I calculated the formation energies for 9 crystals that contain magnesium with LDA, using Quantum ESPRESSO, and list the results below. The mean atomic mass column comes from the formula alone, not from the calculations.

| crystal | formation energy (eV/atom) | mean atomic mass (u) |
|---|---|---|
| Mg3BeHg3Te7 (R3m) | -0.406 | 112.6 |
| MgSnN2 (P3m1) | -0.517 | 42.8 |
| Mg3BeHg3S7 (R3m) | -0.852 | 64.9 |
| MgZn2S3 (Cc) | -1.093 | 41.9 |
| MgZn2CdO4 (P4mm) | -1.795 | 41.4 |
| MgHfN2 (I4_1/amd) | -1.833 | 57.7 |
| MgZn2CdO4 (Pm) | -1.851 | 41.4 |
| Mg2ZnO3 (P3m1) | -2.524 | 27.0 |
| MgTiO3 (R-3) | -3.345 | 24.0 |

The formation energy is highest for Mg3BeHg3Te7 and lowest for MgTiO3. Crystals with a higher formation energy mostly have a higher mean atomic mass as well.

The tendency does not hold for MgZn2S3 and MgHfN2. Although MgZn2S3 has the higher formation energy, -1.093 eV/atom compared with -1.833 eV/atom, its mean atomic mass of 41.9 u is lower than the 57.7 u of MgHfN2. Among the 4 entries that contain oxygen, the formation energy averages -2.379 eV/atom. The remaining crystals average -0.940 eV/atom.